Calculated values of the densities for 8 crystals of space group Cmmm that contain tellurium are summarized below. The calculations used PBE as implemented in VASP. Unlike the other columns, the mean atomic mass is fixed by the formula and was not calculated. With PBE, volumes usually come out slightly larger than measured, so the calculated densities are slightly too low.

<table>
<tr><th>crystal</th><th>mean atomic mass (u)</th><th>density (g/cm³)</th></tr>
<tr><td>Al2TeO6</td><td>30.84</td><td>5.07</td></tr>
<tr><td>SiTeO4</td><td>36.61</td><td>5.41</td></tr>
<tr><td>GeTeO4</td><td>44.04</td><td>5.96</td></tr>
<tr><td>SnTeO4</td><td>51.72</td><td>6.24</td></tr>
<tr><td>Na2YTe2F</td><td>68.18</td><td>3.91</td></tr>
<tr><td>InSbTe2O2</td><td>87.30</td><td>6.19</td></tr>
<tr><td>Ga2Tl2Te3Se</td><td>126.25</td><td>6.70</td></tr>
<tr><td>GaAuTe2</td><td>130.47</td><td>8.70</td></tr>
</table>

Crystals with a higher density tend to have a higher mean atomic mass as well, although the trend is not strict. SiTeO4 runs against this trend. Its density is higher than that of Na2YTe2F (5.41 g/cm³ against 3.91 g/cm³), yet its mean atomic mass is lower (36.61 u against 68.18 u).

Although the atoms of Na2YTe2F are heavier, it is the less dense of the two because they take up more room, with a volume per atom of 28.99 Å³ against 11.24 Å³ for SiTeO4. Density is the mean atomic mass divided by the volume per atom, so the larger volume accounts for the result. The density rises steadily through the series SiTeO4 5.41 g/cm³, GeTeO4 5.96 g/cm³, SnTeO4 6.24 g/cm³, in which one element moves down its group. The highest density in the table belongs to GaAuTe2 (8.70 g/cm³), and the lowest to Na2YTe2F (3.91 g/cm³).